## Shear modulus, elastic constant C33, elastic constant C13 and minimum optical phonon frequency for crystals of space group R3m

For 12 crystals of space group R3m we calculated the shear modulus, elastic constant C33, elastic constant C13 and minimum optical phonon frequency with MACE-MPA-0 in MACE. The values are set out in the following table.

```
crystal,shear modulus (GPa),C33 (GPa),C13 (GPa),min. optical phonon at Γ (cm⁻¹)
ZrMoCN,100.70,325.6,162,86.7
MgAl3GaCuO8,79.27,330.1,99,149.2
Sc3AlInN5,118.89,377.5,92,92.1
Al3NiAg,31.74,155.7,69,67.9
Ca2Zn2CdO5,18.89,142.2,60,30.6
LiFe6SiGe3,49.68,195.9,57,79.0
Si5Ge3Sn2,31.90,134.2,44,40.1
LuYBiSb,32.09,84.5,42,90.8
SrTiNi2Sb2,36.77,90.9,41,74.4
CuTeCN,11.66,129.7,33,69.6
Zn3Hg2Se4S,19.10,98.8,32,20.8
NaScPBr,20.20,58.6,17,75.0
```

There is a general tendency for the shear modulus to be higher where the minimum optical phonon frequency is higher. Compare LuYBiSb with LiFe6SiGe3: minimum optical phonon frequency 90.8 cm⁻¹ against 79.0 cm⁻¹, shear modulus 32.09 GPa against 49.68 GPa. Here the higher minimum optical phonon frequency comes with a lower shear modulus, contrary to the tendency. A similar minimum optical phonon frequency does not guarantee a similar shear modulus. Sc3AlInN5 (92.1 cm⁻¹) and LuYBiSb (90.8 cm⁻¹) have shear moduli of 118.89 GPa and 32.09 GPa respectively. It should be borne in mind that some of these crystals exist only on paper, and the calculations do not establish whether all of them can be made.